# Calculated Poisson's ratio and mean nearest-neighbour distance for crystals that contain tantalum

The following values of Poisson's ratio and mean nearest-neighbour distance were obtained by calculation for 8 crystals that contain tantalum. All calculations used r2SCAN+D3(BJ)-ATM as implemented in the unnamed plane-wave code.

```
crystal	Poisson's ratio	mean nearest-neighbour distance (Å)
Zr3TaC4 (Pm-3m)	0.1992	2.315
ZrTa3C4 (Pm-3m)	0.2055	2.254
ZrTaC2 (P4/mmm)	0.2056	2.272
Ba2TaAlO6 (P4/mmm)	0.2246	2.129
TaNbN2 (P-6m2)	0.2332	2.202
LaTaSiGeO8 (I-4m2)	0.3295	1.780
LaTaSi2O8 (I-4m2)	0.3369	1.736
LaTaGe2O8 (I-4m2)	0.3391	1.836
```

As a tendency, the crystals whose mean nearest-neighbour distance is larger show a lower Poisson's ratio. ZrTaC2 and ZrTa3C4 do not follow the tendency. The mean nearest-neighbour distance is 2.272 Å for ZrTaC2 and 2.254 Å for ZrTa3C4, so larger for ZrTaC2, while the Poisson's ratio of ZrTaC2 (0.2056) is higher than that of ZrTa3C4 (0.2055). The Poisson's ratio ranges from 0.1992 for Zr3TaC4 to 0.3391 for LaTaGe2O8.